### Calculated values of effective electron mass and minimum direct gap for crystals that contain indium

The following table gives the effective electron mass and minimum direct gap for 9 crystals that contain indium. These values come from LDA calculations carried out in VASP 6.6.1. The geometries entering these calculations had been relaxed with PBE+D3(BJ). Mean atomic masses are obtained from the formula and are not results of the calculations.

| crystal | electron mass (mₑ) | mean atomic mass (u) | minimum direct gap (eV) |
|---|---|---|---|
| InSe (C2/m) | 0.21 | 97 | 0.9 |
| In2SeS (P-6m2) | 0.08 | 85 | 0.3 |
| In2SeS (P-3m1) | 0.07 | 85 | 0.3 |
| In2Se2S (Cm) | 0.28 | 84 | 0.5 |
| ScInSe3 (P3m1) | 0.16 | 79 | 0.8 |
| GaInSeS (P-6m2) | 0.10 | 74 | 0.4 |
| InS (P6_3mc) | 0.11 | 73 | 0.5 |
| InBrO (Pmmn) | 0.24 | 70 | 2.0 |
| In2NCl (Pmn2_1) | 0.33 | 70 | 1.1 |

Separating the 5 crystals that contain sulfur from the rest gives a mean minimum direct gap of 0.4 eV for this group and 1.2 eV for the remainder. Where the minimum direct gap is larger, the effective electron mass is usually larger too. Compared with In2Se2S, InSe has a larger minimum direct gap (0.9 eV against 0.5 eV) but a smaller effective electron mass (0.21 mₑ against 0.28 mₑ), contrary to the trend.